This table reports calculated density, minimum optical phonon frequency and mean nearest-neighbour distance for 8 crystals that contain silicon. All values come from MACE-MPA-0 calculations performed in MACE.

| crystal | density (g/cm³) | min. optical phonon at Γ (cm⁻¹) | mean nearest-neighbour distance (Å) |
|---|---|---|---|
| NbSiO4 (R-3m) | 5.5 | -209.5 | 1.9611 |
| Pd6SiGe2 (P-6) | 9.9 | 29.3 | 2.4998 |
| CdSiTeC (P3m1) | 5.2 | 50.1 | 2.1223 |
| CoNi6PtSi4 (Pm) | 8.7 | 80.3 | 2.3236 |
| W5Si7Ge3 (Fmm2) | 10.5 | 91.1 | 2.6093 |
| SiO2 (Pna2_1) | 2.1 | 95.9 | 1.6244 |
| VCo4Si10 (I4/mmm) | 4.7 | 96.8 | 2.3310 |
| WSiGe (Fdd2) | 11.1 | 100.5 | 2.5912 |

Of all entries, WSiGe has the highest density and SiO2 the lowest density, at 11.1 g/cm³ and 2.1 g/cm³ respectively. On the whole, a larger mean nearest-neighbour distance is accompanied by a higher density. An exception is VCo4Si10. Its mean nearest-neighbour distance (2.3310 Å) is larger than that of NbSiO4 (1.9611 Å), yet its density, 4.7 g/cm³, is lower than the 5.5 g/cm³ of NbSiO4. CoNi6PtSi4 and VCo4Si10 have nearly the same mean nearest-neighbour distance (2.3236 Å and 2.3310 Å), yet their density values differ clearly, at 8.7 g/cm³ against 4.7 g/cm³. As is customary, the table reports imaginary phonon frequencies as negative values. A structure with one or more of these is not stable in the form given.